### Debye temperature and mean nearest-neighbour distance of crystals of space group I-4m2

11 crystals of space group I-4m2. Columns: Debye temperature and mean nearest-neighbour distance. Values calculated with PET-MAD-S 1.6, run in UPET 0.3.1.

```json
[
  {"crystal": "AlB2N3", "elastic Debye temperature (K)": 1384, "mean nearest-neighbour distance (Å)": 1.65},
  {"crystal": "Ti4CN2", "elastic Debye temperature (K)": 791, "mean nearest-neighbour distance (Å)": 2.08},
  {"crystal": "Y2ScInN4", "elastic Debye temperature (K)": 597, "mean nearest-neighbour distance (Å)": 2.31},
  {"crystal": "WMoC", "elastic Debye temperature (K)": 473, "mean nearest-neighbour distance (Å)": 2.05},
  {"crystal": "Al2GaAs2P", "elastic Debye temperature (K)": 391, "mean nearest-neighbour distance (Å)": 2.42},
  {"crystal": "MgZn4S5", "elastic Debye temperature (K)": 354, "mean nearest-neighbour distance (Å)": 2.35},
  {"crystal": "Al3SbAs2", "elastic Debye temperature (K)": 339, "mean nearest-neighbour distance (Å)": 2.51},
  {"crystal": "Mg2Zn3SeS4", "elastic Debye temperature (K)": 331, "mean nearest-neighbour distance (Å)": 2.39},
  {"crystal": "Ga3SbAs2", "elastic Debye temperature (K)": 298, "mean nearest-neighbour distance (Å)": 2.50},
  {"crystal": "AlIn2SbAs2", "elastic Debye temperature (K)": 252, "mean nearest-neighbour distance (Å)": 2.60},
  {"crystal": "In3SbAs2", "elastic Debye temperature (K)": 217, "mean nearest-neighbour distance (Å)": 2.68}
]
```

Crystals with a larger mean nearest-neighbour distance mostly have a lower Debye temperature. Ti4CN2 and WMoC go against the trend. Mean nearest-neighbour distance: 2.08 Å and 2.05 Å. Debye temperature: 791 K and 473 K, so the Debye temperature of Ti4CN2 is higher. Al3SbAs2 339 K, Ga3SbAs2 298 K, In3SbAs2 217 K. Debye temperature decreases with each step down the group. AlB2N3 has the highest Debye temperature in the table, 1384 K. In3SbAs2 has the lowest, 217 K. Averaged over the 3 crystals that contain nitrogen, the Debye temperature is 924 K. Over the rest it is 332 K.